Bismuth-doped crystals compared by density of states near the Fermi level and substitution energy

We calculated the density of states near the Fermi level and substitution energy of 11 bismuth-doped crystals with rVV10, running the calculations in VASP 6.6.1. The table gathers the results.

```
crystal     crystal structure                      defect  DOS within 0.4 eV of the Fermi level (states/eV per atom)  substitution energy (eV)
MgSiTe3                   R3m  Bi-doped, cell of 35 atoms                                                       0.60                     -0.44
AuGe2SbTe5               P3m1  Bi-doped, cell of 36 atoms                                                       0.50                     -0.17
PdSe2                    Pa-3  Bi-doped, cell of 24 atoms                                                       0.57                     -0.14
ZrMo3Te8                   Pm  Bi-doped, cell of 24 atoms                                                       0.56                      0.55
W2Mo2Te7Se                 Pm  Bi-doped, cell of 24 atoms                                                       0.38                      0.97
Pt5Se8S2                   Cm  Bi-doped, cell of 30 atoms                                                       0.27                      1.04
HfWTe2S2                 P3m1  Bi-doped, cell of 24 atoms                                                       0.57                      1.10
WMoTe4                 P2_1/m  Bi-doped, cell of 24 atoms                                                       0.45                      1.81
Al                        fcc  Bi-doped, cell of 36 atoms                                                       0.41                      1.87
TaS2                     R-3m  Bi-doped, cell of 24 atoms                                                       0.44                      3.54
NbWS4                   P-6m2  Bi-doped, cell of 24 atoms                                                       0.24                      5.05
```

In this table, substitution energy and density of states near the Fermi level tend to pull against each other, with a higher substitution energy in most cases pairing with a lower density of states near the Fermi level. The trend breaks for Bi-doped WMoTe4 and Bi-doped W2Mo2Te7Se: Bi-doped WMoTe4 has a higher substitution energy (1.81 eV, against 0.97 eV for Bi-doped W2Mo2Te7Se), but the density of states near the Fermi level of Bi-doped WMoTe4 is higher, at 0.45 states/eV per atom against 0.38 states/eV per atom. The highest substitution energy belongs to Bi-doped NbWS4 (5.05 eV), the lowest to Bi-doped MgSiTe3 (-0.44 eV). If we take only the crystals that contain sulfur, there are 4 of them, and their mean substitution energy is 2.68 eV. The remaining ones come to 0.64 eV.

The defects here are neutral, and their energies are for atoms exchanged with the pure elements.